The table below lists the calculated density and volume per atom of 16 crystals that contain silver, obtained with LDA in VASP. The mean atomic mass is not a calculated result: it follows directly from the formula.

| crystal | structure | mean atomic mass (u) | density (g/cm³) | volume per atom (Å³) |
|---|---|---|---|---|
| Hf3Ag3Sn2 | P4mm | 137 | 12.042 | 18.9 |
| Na2Ag2TeSe | P4mm | 78 | 5.905 | 21.9 |
| AgBiTe2 | R3m | 143 | 6.814 | 34.9 |
| Zn2AlAgO4 | I-42m | 41 | 5.847 | 11.7 |
| TmAgGe | P-62m | 116 | 10.078 | 19.2 |
| In2AgAu2 | P3m1 | 146 | 12.533 | 19.4 |
| LiAg3 | Cmmm | 83 | 8.861 | 15.5 |
| Li2AgSn | F-43m | 60 | 6.117 | 16.3 |
| Ag2Se | I4/mmm | 98 | 8.147 | 20.0 |
| CrAgTeSe | R3m | 92 | 7.056 | 21.6 |
| Ag3Au | Cmmm | 130 | 13.358 | 16.2 |
| Ag2PdSn | Pmmn | 110 | 10.984 | 16.7 |
| Cr2CuAgSe4 | Cm | 74 | 6.545 | 18.8 |
| CuAgSe | Cmcm | 83 | 7.555 | 18.3 |
| AlGaAg2Te4 | P3m1 | 103 | 5.776 | 29.6 |
| FeNi3Ag2O8 | R-3m | 41 | 6.803 | 10.0 |

If the rows are compared pairwise, the one with the higher mean atomic mass usually also has the higher density. Compare AlGaAg2Te4 with FeNi3Ag2O8. With 103 u against 41 u, AlGaAg2Te4 has the higher mean atomic mass, and still its density is lower: 5.776 g/cm³ against 6.803 g/cm³. Although its atoms are heavier, AlGaAg2Te4 is the less dense of the two. The reason is that they take up more room: the volume per atom is 29.6 Å³ for AlGaAg2Te4 against 10.0 Å³ for FeNi3Ag2O8, and density is the mean atomic mass divided by the volume per atom. Another exception appears with AgBiTe2 and LiAg3: AgBiTe2 has the higher mean atomic mass (143 u against 83 u), yet its density is lower than that of LiAg3 (6.814 g/cm³ against 8.861 g/cm³). Comparing AgBiTe2 with LiAg3, we see that AgBiTe2 has the heavier atoms and yet the lower density. This follows from the room they take up, 34.9 Å³ per atom against 15.5 Å³, because density is mean atomic mass over volume per atom. Among the crystals, 4 contain tellurium. Their mean density is 6.388 g/cm³, while that of the others is 9.072 g/cm³.